Maximum atomic spin moment, distance to the site's neighbours and change in volume per atom for selenium-doped crystals

This page collects calculated maximum atomic spin moment, distance to the site's neighbours and change in volume per atom for 8 selenium-doped crystals. The calculations used r2SCAN+D3(BJ) as implemented in the unnamed plane-wave code.

\begin{tabular}{lrrrrr}
\hline
crystal & crystal structure & defect & max. spin moment of an atom (μB) & mean distance to neighbours (Å) & change in volume (\%) \\
\hline
ZnGa2O4 & spinel & Se-doped, cell of 28 atoms & 0.352 & 2.1882 & 3.09 \\
BeCl2 & Ibam & Se-doped, cell of 30 atoms & 0.380 & 2.2063 & 0.80 \\
SbI3Cl8 & P-1 & Se-doped, cell of 36 atoms & 0.417 & 2.4453 & 0.92 \\
LiTaO3 & R3c & Se-doped, cell of 40 atoms & 0.397 & 2.5125 & 3.27 \\
GaP & wurtzite & Se-doped, cell of 48 atoms & 0.199 & 2.5713 & 1.21 \\
ZrI2Cl2 & P2/c & Se-doped, cell of 30 atoms & 0.432 & 2.6730 & 0.24 \\
CaCl2 & R-3m & Se-doped, cell of 48 atoms & 0.631 & 3.0250 & -0.49 \\
LuYO2F2 & R3m & Se-doped, cell of 24 atoms & 0.522 & 3.0522 & 19.27 \\
\hline
\end{tabular}

The distance to the site's neighbours mostly follows the maximum atomic spin moment. A crystal whose maximum atomic spin moment is larger usually also has a larger distance to the site's neighbours. Se-doped BeCl2 goes against this tendency. Its maximum atomic spin moment is larger than that of Se-doped GaP (0.380 μB against 0.199 μB), yet its distance to the site's neighbours is smaller (2.2063 Å against 2.5713 Å). Of all entries, Se-doped CaCl2 reaches the largest maximum atomic spin moment with 0.631 μB, while Se-doped GaP stays at 0.199 μB, the smallest value listed.